The lattice parameter a and density were calculated for 7 crystals of space group P-3m1 that contain copper. The method is MEAM. The program is LAMMPS. The calculations do not give the mean atomic mass. The formula does.

```
crystal  mean atomic mass (u)  a (Å)  density (g/cm³)
Co5Cu                   59.70  2.506            8.831
Co2Cu                   60.47  2.512            8.815
Co3Cu2                  60.78  2.519            8.880
CoCu                    61.24  2.522            8.858
CoCu2                   62.01  2.528            8.838
Cu5Pt                   85.47  2.611           11.254
Cu2Pt                  107.39  2.648           13.460
```

The lattice parameter a is largest for Cu2Pt (2.648 Å) and smallest for Co5Cu (2.506 Å). Every crystal has the same rank in the mean atomic mass as in the lattice parameter a.